### Table of density, transverse speed of sound and Young's modulus for crystals that contain silicon

For 12 crystals that contain silicon, the table gives the density, transverse speed of sound and Young's modulus as calculated with PET-OMAD-S in UPET.

```
crystal	structure	density (g/cm³)	transverse speed of sound (km/s)	Young's modulus (GPa)
In2PdSi2	P-3m1	6.48	1.516	41.67
Pt4SiGe	Cmmm	15.41	1.819	141.16
Ti3VSi2Ge2	Pmmm	5.68	2.339	86.42
BaMgSi	P4/nmm	3.84	2.459	56.40
NbPtSi2	Pmmm	10.00	2.461	165.01
TiPtSi	half-Heusler	9.03	2.752	182.14
Ta6Si2B	P-62m	14.05	2.767	274.72
NbPt2Si3	Pmc2_1	10.43	2.911	228.21
Si3Ge11	Cm	4.74	2.981	105.17
SiGe2	C2/m	4.42	3.138	108.37
TiTaSiC3	C222	6.53	3.209	180.71
HfW2Si6	C222	9.39	3.638	304.81
```

Crystals with a higher Young's modulus tend to have a higher density as well, though not without exception. HfW2Si6 and Pt4SiGe depart from this pattern. The Young's modulus is higher for HfW2Si6 (304.81 GPa) than for Pt4SiGe (141.16 GPa), yet the density of HfW2Si6, at 9.39 g/cm³, is lower than the 15.41 g/cm³ found for Pt4SiGe. The comparison of SiGe2 with In2PdSi2 gives one more exception. The Young's modulus is higher for SiGe2 (108.37 GPa) than for In2PdSi2 (41.67 GPa), whereas SiGe2's density of 4.42 g/cm³ is lower than the 6.48 g/cm³ found for In2PdSi2. No crystal here exceeds HfW2Si6 in Young's modulus, and none falls below In2PdSi2.